# Comparing net spin moments per atom in crystals that contain indium

The table below collects the net spin moments per atom for 19 crystals that contain indium, computed with PBE in SIESTA. For the structures, we used ones already relaxed with PBEsol, a separate method from the one used here. As for the mean atomic mass, that's read straight off the formula rather than computed.

| crystal | net moment per atom (μB) | mean atomic mass (u) |
|---|---|---|
| InFe3Co4 (Pmmm) | 1.81 | 64.8 |
| InFeCo2 (Heusler) | 1.28 | 72.1 |
| LiMn2InO4 (Pmm2) | 1.24 | 37.0 |
| MnInNi2 (Heusler) | 1.05 | 71.8 |
| In3Co4Au (P-6m2) | 0.87 | 97.1 |
| Mn6In2CN (P4/mmm) | 0.81 | 58.5 |
| In2Co3Ni (Amm2) | 0.69 | 77.5 |
| Mn3In2Ru3C2 (P-4m2) | 0.62 | 72.2 |
| CrInO3 (Pnma) | 0.60 | 43.0 |
| In2FeO4 (spinel) | 0.59 | 49.9 |
| Co3InN (Pm-3m) | 0.54 | 61.1 |
| VInO3 (Pnma) | 0.39 | 42.8 |
| InCoCu (P6_3/mmc) | 0.38 | 79.1 |
| Ba2MnIn2O6 (I4/mmm) | 0.37 | 59.6 |
| Sr2MnInO5F (Pmmm) | 0.30 | 44.4 |
| Ti3InO6 (R3) | 0.29 | 35.4 |
| VInTl2F6 (Fm-3m) | 0.20 | 68.9 |
| InFe2 (Cmmm) | 0.00 | 75.5 |
| InNi2SbO6 (R3) | 0.00 | 45.0 |

Split the table into the 6 crystals that contain cobalt and the others, and the mean net spin moment per atom is 0.93 μB for the first group and 0.50 μB for the second. Sorting these crystals by mean atomic mass tells us nothing clear about their net spin moment per atom.